The following table gives calculated values of the distance to the site's neighbours and change in volume per atom for 10 point defects in crystals that contain gallium. All calculations were carried out with PBEsol in Quantum ESPRESSO.

| crystal | crystal structure | defect | mean distance to neighbours (Å) | change in volume (%) |
|---|---|---|---|---|
| GaInAsP | Cm | Te-doped, cell of 24 atoms | 2.774 | 2.577 |
| Ga2AsN | P3m1 | 16.7% O | 2.094 | 1.452 |
| Ga4Sb3P | P-43m | 16.7% Sn | 2.601 | -0.043 |
| GaIn2P3 | P3m1 | Pb-doped, cell of 36 atoms | 2.694 | 2.425 |
| InGaZnO4 | R3m | 25% N | 2.158 | 1.483 |
| GaIn3N4 | P-42m | 8.33% Pb, +0.75% biaxial strain in the (001) plane | 2.215 | 1.087 |
| CsGaRe2O6 | P4/mmm | Sb-doped, cell of 30 atoms | 2.225 | 4.699 |
| AlGaInP3 | P3m1 | Hg-doped, cell of 36 atoms | 2.512 | 0.829 |
| Al2GaSb3 | P3m1 | Hg-doped, cell of 36 atoms | 2.756 | 0.672 |
| Ga3In2As5 | R3m | 20% Bi | 2.824 | 6.814 |

Among the crystals of the table, Ga3In2As5 with 20% Bi had the largest distance to the site's neighbours, at 2.824 Å, and Ga2AsN with 16.7% O the smallest, at 2.094 Å. The change in volume per atom and the distance to the site's neighbours did not show any clear connection here. Splitting the table into the 4 crystals that contain phosphorus and the rest gave mean values of the distance to the site's neighbours of 2.645 Å and 2.379 Å, respectively.